The following 10 crystals that contain manganese are shown with maximum atomic spin moments. The calculations used PBE and were run in SIESTA. The structures were not relaxed with the method used here. They were relaxed with r2SCAN first. The mean atomic mass is fixed by the formula. It is not an output of the calculations.

```
crystal   structure  mean atomic mass (u)  max. spin moment of an atom (μB)
MnGaS2I        P2/m                 63.14                             4.353
MnCd3S4        Pmm2                 65.05                             4.481
MnGaSe2I       P2/m                 81.90                             4.408
MnCd3Se4       Pmm2                 88.51                             4.566
NaMnBi       P4/nmm                 95.64                             4.201
KMnBi        P4/nmm                101.01                             4.355
MnGaTe2I       P2/m                101.35                             4.446
MnCd3Te4       Pmm2                112.82                             4.597
RbMnBi       P4/nmm                116.46                             4.399
CsMnBi       P4/nmm                132.28                             4.429
```

The maximum atomic spin moment does not follow the mean atomic mass in any clear way. The mean maximum atomic spin moment is 4.548 μB for the 3 crystals that contain cadmium and 4.370 μB for the rest.